Crystals of space group P2/m: calculated density and volume per atom

Calculations with PET-MAD-S 1.6 in UPET 0.3.1 supply the density and volume per atom of 14 crystals of space group P2/m, and the table collects the results. The mean atomic mass given in the table is not a result of the calculations but follows directly from the chemical formula.

```
crystal    density (g/cm³)  mean atomic mass (u)  volume per atom (Å³)
Pb4Te2SeS             7.86                   149                  31.6
W18O49                7.72                    61                  13.1
Pb6SeS5               7.54                   124                  27.2
YGa2InN4              7.25                    50                  11.4
Cd4SiGeO8             7.23                    48                  11.1
AlAgB4C4              3.91                    23                   9.6
Al2RhRu               8.08                    64                  13.3
GaInTeSe              6.35                    98                  25.6
InAgB4C4              4.83                    31                  10.8
AlCdS2Cl              3.49                    48                  22.7
ZrHf2N2              11.21                    95                  14.1
SiSn3O8               6.46                    43                  11.0
ZrWMo2N4             10.27                    65                  10.6
GaAgB4C4              4.36                    27                  10.2
```

Crystals with a higher mean atomic mass tend to have a higher density as well, although this is a tendency rather than a strict rule. A counterexample is provided by GaInTeSe, whose mean atomic mass of 98 u is higher than the 61 u of W18O49, while its density (6.35 g/cm³) is nevertheless lower than the 7.72 g/cm³ of W18O49. Density is the mean atomic mass divided by the volume per atom, and this explains why GaInTeSe is less dense than W18O49 despite its heavier atoms. Those atoms take up more room, 25.6 Å³ as opposed to 13.1 Å³, and the larger volume outweighs the higher mass. Another case runs against the tendency too. The mean atomic mass of Pb4Te2SeS is higher than that of ZrHf2N2, 149 u as against 95 u, but Pb4Te2SeS shows a lower density, 7.86 g/cm³ as opposed to 11.21 g/cm³. Comparing Pb4Te2SeS with ZrHf2N2, we find that Pb4Te2SeS is less dense even though its atoms are heavier on average. Its atoms simply take up more room, at 31.6 Å³ against 14.1 Å³, and since density is the mean atomic mass over the volume per atom, this difference in volume outweighs the difference in mass. Along AlAgB4C4 3.91 g/cm³, GaAgB4C4 4.36 g/cm³, InAgB4C4 4.83 g/cm³, where only one element changes down its group, the density increases from each crystal to the next. If we separate out the 3 crystals that contain nitrogen, their mean density is 9.58 g/cm³, while the others average 6.17 g/cm³.